For this report I calculated the minimum direct gaps of 6 crystals of space group P3m1 that contain phosphorus with LDA, using Quantum ESPRESSO, and the results are collected in the table. All structures were taken from an earlier relaxation with PBE. The column with the mean atomic mass only depends on the formula, so it is not a calculated result.

```
crystal    mean atomic mass (u)  minimum direct gap (eV)
Al4As3P                    45.5                    1.565
AlIn2P3                    58.3                    0.840
B3P2N                      18.1                    0.643
AlIn2AsP2                  65.6                    0.578
AlInAsP                    61.9                    0.430
Ga4As3P                    66.8                    0.213
```

There is a rough trend in the table. The crystals with a higher mean atomic mass usually have a smaller minimum direct gap. An example that breaks the pattern is Al4As3P compared with B3P2N. Its mean atomic mass (45.5 u) is higher than that of B3P2N (18.1 u), and still its minimum direct gap (1.565 eV) is larger than the 0.643 eV of B3P2N.